### Table of mean nearest-neighbour distance and formation energy for crystals of space group Cmm2

The table below gives the mean nearest-neighbour distance and formation energy of 10 crystals of space group Cmm2, as calculated with PBE in CP2K. Unlike the other columns, the mean atomic mass follows from the formula and not from the calculations.

```
crystal      mean nearest-neighbour distance (Å)  formation energy (eV/atom)  mean atomic mass (u)
ZrCo5IrGe6                                  2.47                      -0.229                 77.99
TiNbV2S8                                    2.32                      -0.957                 41.59
CrWO6                                       1.71                      -1.814                 41.48
WMoO6                                       1.78                      -2.074                 46.97
Ti2Ta2CN                                    2.11                      -0.913                 80.61
Mo3Ge2PbC2                                  2.23                       0.663                 83.04
Al2In2Sb3As                                 2.66                      -0.187                 90.48
Ta3NbWMo3                                   2.77                      -0.087                138.43
Si5Sn2C                                     2.23                       0.383                 48.73
AlIn3Sb2As2                                 2.65                      -0.185                 95.60
```

The mean nearest-neighbour distance ranges from 1.71 Å for CrWO6 to 2.77 Å for Ta3NbWMo3. Where the mean atomic mass is higher, the mean nearest-neighbour distance is mostly larger too. This does not hold for Ti2Ta2CN and TiNbV2S8. The mean atomic mass of Ti2Ta2CN is higher (80.61 u against 41.59 u), but its mean nearest-neighbour distance is smaller, at 2.11 Å against 2.32 Å.